Crystals of three elements: width of the top valence band, band gap and c/a ratio

In this section I turn to 12 crystals of three elements. Their width of the top valence band, band gap and c/a ratio, as listed below, come from calculations with PBE that I carried out in the unnamed plane-wave code. The column of mean atomic masses stands apart from the others: its values follow from the composition alone.

| crystal | structure | mean atomic mass (u) | top valence band width (eV) | band gap (eV) | c/a |
|---|---|---|---|---|---|
| MgAl2C2 | P-3m1 | 20.46 | 2.6 | 1.7 | 1.72 |
| LiNbO3 | R3c | 29.57 | 0.3 | 3.5 | 2.70 |
| LiNbO3 | R-3c | 29.57 | 0.4 | 2.5 | 2.64 |
| KNbO3 | P4mm | 36.00 | 1.5 | 1.6 | 1.06 |
| ZnSiP2 | chalcopyrite | 38.85 | 1.2 | 1.4 | 1.95 |
| YOF | R-3m | 41.30 | 0.5 | 5.0 | 5.00 |
| BaHCl | P4/nmm | 57.93 | 0.4 | 3.5 | 1.65 |
| SnTeO3 | R3c | 58.86 | 0.4 | 2.5 | 2.18 |
| PbTiO3 | P4mm | 60.61 | 1.4 | 2.0 | 1.25 |
| ZnSnP2 | chalcopyrite | 61.51 | 1.3 | 0.7 | 2.00 |
| BiOF | P4/nmm | 81.33 | 1.1 | 3.1 | 1.64 |
| TlBiS2 | R-3m | 119.37 | 1.7 | 0.5 | 5.37 |

Looking down the table, I see that the crystals with a larger band gap mostly show a smaller width of the top valence band. I note an exception in MgAl2C2 and ZnSnP2. Although MgAl2C2 has a larger band gap (1.7 eV) than ZnSnP2 (0.7 eV), its width of the top valence band of 2.6 eV is larger than the 1.3 eV found for ZnSnP2.